# Calculated densities of states near the Fermi level for crystals that contain indium

For 6 crystals that contain indium, the densities of states near the Fermi level were calculated with rev-vdW-DF2 using VASP 6.6.1, and the results are collected below. The crystal structures were relaxed with PBE before these calculations. The mean atomic mass needs no calculation, since the formula alone fixes it.

```
crystal    structure  mean atomic mass (u)  DOS within 0.2 eV of the Fermi level (states/eV per atom)
Zr3Ta3In4       Amm2                   128                                                      0.811
ScGaInSb3       I4mm                    99                                                      0.480
In2SbP          R-3m                    96                                                      0.501
Li2LuIn      Heusler                    76                                                      0.222
ScGaInAs3       I4mm                    76                                                      0.405
AlIn2SbP2       I4mm                    73                                                      0.349
```

Looking at the density of states near the Fermi level, Li2LuIn is at the low end of the table with 0.222 states/eV per atom and Zr3Ta3In4 at the high end with 0.811 states/eV per atom. A higher density of states near the Fermi level tends to come with a higher mean atomic mass in this table. In2SbP does not fit this tendency. Its density of states near the Fermi level is higher than that of ScGaInSb3 (0.501 states/eV per atom against 0.480 states/eV per atom), yet its mean atomic mass is lower (96 u against 99 u).